The table covers 12 crystals of space group Fm-3m that contain lead. Its columns give the Young's modulus, formation energy and mean nearest-neighbour distance, as calculated with PBEsol in VASP.

```
crystal    Young's modulus (GPa)  formation energy (eV/atom)  mean nearest-neighbour distance (Å)
SrYPb6                     46.06                     -0.3744                                3.442
Cs2VPbBr6                  32.40                     -1.3629                                2.890
Li3Pb                      45.11                     -0.3520                                2.862
Cs2VPbCl6                  38.32                     -1.5454                                2.736
BaSn2PbO6                 231.27                     -1.8850                                2.223
SrHf2PbO6                 248.30                     -3.0533                                2.221
HfTiPb2O6                 200.05                     -2.5166                                2.141
TiSnPb2O6                 133.14                     -1.9364                                2.135
SrTi2PbO6                 270.16                     -2.8438                                2.117
TaAlPb2O6                 249.99                     -2.3162                                2.099
SrGe2PbO6                 290.63                     -1.9030                                2.071
CaGe2PbO6                 293.90                     -1.8810                                2.054
```

The table shows a tendency. The larger the mean nearest-neighbour distance, the lower the Young's modulus, in most cases. The tendency does not hold for SrYPb6 and Cs2VPbCl6. The mean nearest-neighbour distance of SrYPb6 is larger: 3.442 Å against 2.736 Å. But its Young's modulus is higher: 46.06 GPa against 38.32 GPa. The mean nearest-neighbour distance is almost equal for TiSnPb2O6 (2.135 Å) and SrTi2PbO6 (2.117 Å). The Young's modulus is not: 133.14 GPa against 270.16 GPa. Some of these crystals exist only on paper. Calculations of this kind do not show which of them can be made.